Work function and density of states near the Fermi level of sheets that contain sulfur

The following table gives calculated values of work function and density of states near the Fermi level for 12 sheets that contain sulfur. All values were obtained with PBEsol in Quantum ESPRESSO 7.5.

```
crystal,work function (eV),DOS within 0.2 eV of the Fermi level (states/eV per atom)
MnFeP2S6,5.16,0.757
TaNbS4,6.04,0.739
ZrTaTe2S2,4.73,0.555
VMoS4,5.99,0.523
TaNbSe2S2,5.02,0.513
ReW2S6,4.02,0.500
ReMo2S6,4.26,0.485
IrMoS4,4.87,0.381
LiTa2S4,5.76,0.350
NaTa2S4,5.72,0.349
Ta2AgS4,5.64,0.334
TaSnTe2S2,4.93,0.334
```

Comparing the work function with the density of states near the Fermi level across the table reveals no consistent pattern. TaNbS4 and VMoS4 have nearly the same work function, 6.04 eV and 5.99 eV, yet clearly different values of density of states near the Fermi level, 0.739 states/eV per atom and 0.523 states/eV per atom.